Fermi velocity, longitudinal speed of sound and transverse speed of sound calculated for elemental crystals

Listed below are 6 elemental crystals together with their Fermi velocity, longitudinal speed of sound and transverse speed of sound. These quantities were computed at the PBE level, and GPAW 26.7.0 was used for all calculations.

```
crystal	mean Fermi velocity (×10⁵ m/s)	longitudinal speed of sound (km/s)	transverse speed of sound (km/s)
Cu (fcc)	10.9	4.831	2.38
Pb (diamond)	7.7	2.184	1.06
Au (fcc)	13.3	3.023	1.03
Te (Pm-3m)	15.5	3.203	1.35
Ge (I4_1/amd)	13.2	4.322	2.38
Sb (Pm-3m)	15.5	3.591	1.84
```

For Au and Ge, the Fermi velocity is practically identical, at 13.3 ×10⁵ m/s and 13.2 ×10⁵ m/s, whereas the transverse speed of sound differs markedly, at 1.03 km/s and 2.38 km/s. Within this set, the Fermi velocity and the transverse speed of sound appear to be unrelated.